**Mean nearest-neighbour distance and density computed for a set of crystals of space group Pmm2 that contain oxygen**

The table lists the mean nearest-neighbour distance and density of 7 crystals of space group Pmm2 that contain oxygen, calculated with rigid-ion Morse in LAMMPS. The mean atomic mass follows from the chemical formula alone. Calculations of this kind do not show whether all of these crystals can be made. Some of them exist only on paper.

| crystal | mean nearest-neighbour distance (Å) | density (g/cm³) | mean atomic mass (u) |
|---|---|---|---|
| SrCaZrTiO6 | 2.125 | 4.6 | 36.28 |
| ZrSnO4 | 2.060 | 6.1 | 45.66 |
| Zr4TiSn3O16 | 2.043 | 5.8 | 42.70 |
| Zr4Ti3SnO16 | 2.021 | 5.1 | 36.80 |
| LiAlSn2O6 | 1.944 | 5.1 | 36.73 |
| SiSn3O8 | 1.932 | 6.4 | 42.68 |
| Si3SnO8 | 1.832 | 5.0 | 27.58 |

The highest density in the table belongs to SiSn3O8, at 6.4 g/cm³, and the lowest to SrCaZrTiO6, at 4.6 g/cm³. In general, the mean atomic mass is higher where the density is higher.

Compared with ZrSnO4, SiSn3O8 goes against the tendency. Its density is higher (6.4 g/cm³ against 6.1 g/cm³), but its mean atomic mass is lower (42.68 u against 45.66 u). One might expect ZrSnO4 to be denser, because its atoms are heavier. They also take up more room, however. The volume per atom is 12.40 Å³ for ZrSnO4 and 11.06 Å³ for SiSn3O8. With density given by mass over volume per atom, this makes ZrSnO4 the less dense of the two.